For 8 crystals of space group C2, the density, mean nearest-neighbour distance and band gap were determined by calculation. The method was PBEsol and the code was Quantum ESPRESSO 7.5. Values of the mean atomic mass are derived from the formula rather than from the calculations.

```json
[
  {"crystal": "Fe3Ni3C2", "density (g/cm³)": 7.9, "mean nearest-neighbour distance (Å)": 1.88, "mean atomic mass (u)": 46.0, "band gap (eV)": 0.0},
  {"crystal": "Si6GeC5", "density (g/cm³)": 3.5, "mean nearest-neighbour distance (Å)": 1.84, "mean atomic mass (u)": 25.1, "band gap (eV)": 0.0},
  {"crystal": "CaCu2GeSe2S2", "density (g/cm³)": 4.4, "mean nearest-neighbour distance (Å)": 2.34, "mean atomic mass (u)": 57.7, "band gap (eV)": 0.9},
  {"crystal": "Zn6Te5Se", "density (g/cm³)": 5.7, "mean nearest-neighbour distance (Å)": 2.55, "mean atomic mass (u)": 92.4, "band gap (eV)": 1.1},
  {"crystal": "Mg3ZnGe4O12", "density (g/cm³)": 4.7, "mean nearest-neighbour distance (Å)": 1.81, "mean atomic mass (u)": 31.0, "band gap (eV)": 2.4},
  {"crystal": "V2ZnCdO7", "density (g/cm³)": 4.6, "mean nearest-neighbour distance (Å)": 1.78, "mean atomic mass (u)": 35.6, "band gap (eV)": 2.4},
  {"crystal": "Si2GeSnO8", "density (g/cm³)": 3.4, "mean nearest-neighbour distance (Å)": 1.66, "mean atomic mass (u)": 31.3, "band gap (eV)": 3.4},
  {"crystal": "Ta2AsPO10", "density (g/cm³)": 5.6, "mean nearest-neighbour distance (Å)": 1.71, "mean atomic mass (u)": 44.8, "band gap (eV)": 3.7}
]
```

The mean nearest-neighbour distance and the band gap broadly move in opposite directions: where the former is larger, the latter is usually smaller. Zn6Te5Se and Si6GeC5 run counter to this tendency. The mean nearest-neighbour distance of Zn6Te5Se (2.55 Å) exceeds that of Si6GeC5 (1.84 Å), whereas the band gap of Zn6Te5Se (1.1 eV) is larger than that of Si6GeC5 (0.0 eV). The mean band gap is 3.0 eV for the 4 crystals that contain oxygen and 0.5 eV for all others. The mean nearest-neighbour distance of Si6GeC5 (1.84 Å) is very close to that of Mg3ZnGe4O12 (1.81 Å), whereas their band gaps are distinctly different, at 0.0 eV and 2.4 eV respectively.